For 7 crystals of space group R3 that contain carbon, mean nearest-neighbour distance, band gap, formation energy and density were computed at the PBEsol level using GPAW and are summarized in the table.

| crystal | mean nearest-neighbour distance (Å) | band gap (eV) | formation energy (eV/atom) | density (g/cm³) |
|---|---|---|---|---|
| GePb6C5 | 2.32 | 0.000 | 1.327 | 9.5 |
| Si7C | 2.08 | 0.000 | 0.233 | 2.8 |
| Zr3Hf3C2N2 | 2.25 | 0.000 | -1.142 | 10.0 |
| Fe3RuC4 | 1.89 | 0.213 | 0.522 | 7.5 |
| Si5Ge2SnC4 | 2.02 | 0.426 | 0.282 | 4.4 |
| ZrSi5Ge2C4 | 2.01 | 0.547 | 0.052 | 4.2 |
| Si6GeC5 | 1.94 | 1.379 | 0.048 | 3.5 |

GePb6C5 has the largest mean nearest-neighbour distance in the table (2.32 Å), and Fe3RuC4 has the smallest mean nearest-neighbour distance (1.89 Å). The data show a general trend of band gap falling with increasing mean nearest-neighbour distance. ZrSi5Ge2C4 deviates from this trend: its mean nearest-neighbour distance (2.01 Å) exceeds that of Fe3RuC4 (1.89 Å), yet its band gap (0.547 eV) is larger than that of Fe3RuC4 (0.213 eV).